The table lists the ionisation energy and electron affinity of 7 sheets that contain gallium, calculated at the HSE06@PBE level with GPAW. Structural relaxation preceded the present calculations and was carried out with PBE.

| crystal | ionisation energy (eV) | electron affinity (eV) |
|---|---|---|
| GaN | 6.2 | 2.80 |
| GaP | 5.8 | 3.70 |
| GaIn3Se4 | 6.3 | 4.56 |
| Ga3SeS2 | 6.4 | 3.41 |
| Ga3TeSe2 | 6.0 | 3.59 |
| GaInSe2 | 6.2 | 4.10 |
| Ga2NCl | 6.3 | 3.23 |

Within this table, no clear relation between the electron affinity and the ionisation energy is apparent. The largest electron affinity in the table, 4.56 eV, belongs to GaIn3Se4, and the smallest, 2.80 eV, to GaN. Crystals that contain selenium, 4 in number, show a mean electron affinity of 3.92 eV, whereas the others show a mean of 3.24 eV.